Calculated mean nearest-neighbour distance, work function and surface energy of films with (11-20) faces

For this exercise we took 12 films with (11-20) faces and calculated their mean nearest-neighbour distance, work function and surface energy with PBEsol, using Quantum ESPRESSO 7.5. The results are in the table.

```
crystal,crystal structure,film,mean nearest-neighbour distance (Å),work function (eV),surface energy (J/m²)
Zr3HfN4(11-20),P-6m2,6.3 Å,2.13,3.82,2.758
WSiC2(11-20),P3m1,9.3 Å,1.89,4.62,2.268
HfMoCN(11-20),P3m1,5.9 Å,2.07,3.98,2.892
FePd(11-20),R-3m,6.7 Å,2.54,4.52,2.057
YSc(11-20),WC type,10.3 Å,3.23,3.05,1.178
SnPb(11-20),R-3m,10.2 Å,3.20,3.82,0.424
YTaBe2Si2(11-20),P-3m1,7.4 Å,2.35,4.24,1.798
Hg(11-20),hcp,21.1 Å,3.13,4.72,0.274
ZrB2(11-20),P6/mmm,6.3 Å,1.99,4.01,3.773
WMoN2(11-20),P3m1,4.4 Å,1.95,3.72,1.625
Pb4SeS3(11-20),R-3m,10.5 Å,2.84,4.38,0.534
ZrHf3N4(11-20),R-3m,4.8 Å,2.19,3.62,3.076
```

As a rule, a higher surface energy went along with a smaller mean nearest-neighbour distance in this table. The rule was a tendency, and it had exceptions. The trend did not hold for every pair. ZrHf3N4(11-20) had the higher surface energy (3.076 J/m² against 1.625 J/m²), yet its mean nearest-neighbour distance (2.19 Å) was larger than that of WMoN2(11-20) (1.95 Å).

A second case that broke the pattern involved HfMoCN(11-20) and WSiC2(11-20). For HfMoCN(11-20) we obtained a surface energy of 2.892 J/m² and a mean nearest-neighbour distance of 2.07 Å, and for WSiC2(11-20) a surface energy of 2.268 J/m² and a mean nearest-neighbour distance of 1.89 Å. So HfMoCN(11-20) had the higher surface energy, but its mean nearest-neighbour distance was larger. Looking down the mean nearest-neighbour distance column, we found the largest value for YSc(11-20) (3.23 Å) and the smallest for WSiC2(11-20) (1.89 Å).